Elastic constant C33 and elastic constant C12 of crystals of three elements

Listed here are 15 crystals of three elements together with their elastic constant C33 and elastic constant C12. The calculations used SevenNet-l3i5 as implemented in SevenNet. The mean atomic mass follows directly from each formula and is not a result of the calculations.

| crystal | C33 (GPa) | C12 (GPa) | mean atomic mass (u) |
|---|---|---|---|
| Co2PtIr (I-4m2) | 382.4 | 273.2 | 126 |
| Ta2AlRu3 (P4/mmm) | 382.9 | 228.2 | 115 |
| NiPtGe (I-4m2) | 130.9 | 159.1 | 109 |
| CuAg2Mo2 (I4mm) | 217.2 | 152.4 | 94 |
| Sc3AlO6 (R3) | 249.8 | 151.6 | 26 |
| Ti3NbCo8 (R3m) | 292.4 | 139.4 | 59 |
| LaZn2B (P6_222) | 103.4 | 87.2 | 70 |
| LiAl2Cu2 (P4/nmm) | 124.4 | 68.5 | 38 |
| In3CuAg (P3m1) | 73.0 | 61.0 | 103 |
| In7As3P4 (R3m) | 100.8 | 35.2 | 82 |
| Ba2CuS3 (P-6) | 37.5 | 33.4 | 72 |
| Al3Te2S (P-3m1) | 83.0 | 32.5 | 61 |
| BaMg2Bi2 (P-3m1) | 44.6 | 25.7 | 121 |
| AlB2As3 (P3m1) | 201.0 | 24.1 | 46 |
| NaReO4 (I4_1/a) | 38.4 | 9.1 | 46 |

On the whole, elastic constant C12 follows elastic constant C33: where the elastic constant C33 is higher, the elastic constant C12 tends to be higher. AlB2As3 and In3CuAg go against this: AlB2As3 has the higher elastic constant C33 of the two (201.0 GPa against 73.0 GPa), yet its elastic constant C12 is lower, 24.1 GPa against 61.0 GPa. Another case runs against the tendency. The elastic constant C33 of Ti3NbCo8 (292.4 GPa) is higher than that of NiPtGe (130.9 GPa), whereas the elastic constant C12 of Ti3NbCo8 (139.4 GPa) is lower than the elastic constant C12 of NiPtGe (159.1 GPa). The elastic constant C33 is highest for Ta2AlRu3 and lowest for Ba2CuS3, at 382.9 GPa and 37.5 GPa respectively.